The unnamed code was used with PBE for all entries. The table holds volume per atom, density and band gap. It covers 18 crystals of space group C2.

```
crystal      volume per atom (Å³)  density (g/cm³)  band gap (eV)
Cu2H3                         7.5             5.78            0.0
CaH5                          8.8             1.42            0.0
HfO2                         11.4            10.22            4.7
TiSn2O6                      12.6             5.56            2.2
Si2GeO6                      13.6             3.04            4.6
Al11Cu5                      14.8             4.32            0.0
HfSi2O6                      16.2             3.75            5.0
P                            20.4             2.53            0.0
SiGe                         21.5             3.89            0.0
ZnS4                         22.5             2.86            1.5
Ba2V3Tl5O12                  22.6             5.48            2.9
CuSb2                        23.3             7.30            0.0
Si3Sn4                       25.7             5.17            0.0
Cd2HgSe3                     27.2             6.74            0.7
BeTe3                        29.7             5.48            0.0
Se                           29.8             4.41            1.0
CdSe                         30.1             5.27            0.3
SeS                          37.9             2.43            1.4
```

Compare the band gap with the density. No clear pattern appears. HfO2 has the highest density in the table, at 10.22 g/cm³. CaH5 has the lowest, at 1.42 g/cm³. Measured band gaps are usually larger than those from PBE.